## Distance to the site's neighbours and gap between filled and empty levels across point defects in crystals that contain oxygen

Using the unnamed code at the r2SCAN level, we have calculated the distance to the site's neighbours and gap between filled and empty levels of 15 point defects in crystals that contain oxygen, and the table below sets them side by side.

\begin{tabular}{lrrrr}
\hline
crystal & crystal structure & defect & mean distance to neighbours (Å) & gap between filled and empty levels (eV) \\
\hline
Bi2TeO2 & I4/mmm & As-doped, cell of 25 atoms & 3.72 & 0.000 \\
GeO2 & P4\_2/mnm & P-doped, cell of 48 atoms & 1.75 & 0.000 \\
Ca4Bi2O & I4/mmm & 10\% Te & 3.37 & 0.000 \\
Zn2BiSbO6 & R-3 & Se-doped, cell of 30 atoms & 2.59 & 2.765 \\
TiO2 & I4\_1/amd & Ge-doped, cell of 54 atoms & 1.90 & 2.607 \\
AlWO4 & C2/m & Br-doped, cell of 36 atoms & 2.36 & 0.181 \\
Mg2ZnO3 & P-3m1 & Cl-doped, cell of 24 atoms & 2.39 & 0.000 \\
Ba2SnO4 & I4/mmm & S-doped, cell of 35 atoms & 2.41 & 3.015 \\
Al2Ga2SnO8 & C2/m & 6.25\% Cl & 2.47 & 0.000 \\
BaIn2O4 & P2\_1/m & Ga-doped, cell of 28 atoms & 2.08 & 2.771 \\
YAl3B4O12 & R32 & Ge-doped, cell of 40 atoms & 1.74 & 1.573 \\
AgSbO3 & Fd-3m & P-doped, cell of 40 atoms & 1.73 & 0.693 \\
Ta2O5 & Pmmn & 25\% V & 1.93 & 1.813 \\
ZnCr2O4 & I4\_1/amd & F-doped, cell of 28 atoms & 2.15 & 0.000 \\
SrNi4O8 & R-3m & Pd-doped, cell of 26 atoms & 1.98 & 0.000 \\
\hline
\end{tabular}

Within this set of crystals, the distance to the site's neighbours and the gap between filled and empty levels vary without any clear connection between them. With 1.75 Å and 1.74 Å, P-doped GeO2 and Ge-doped YAl3B4O12 hardly differ in distance to the site's neighbours, and yet the gap between filled and empty levels of P-doped GeO2, 0.000 eV, is clearly distinct from that of Ge-doped YAl3B4O12, 1.573 eV.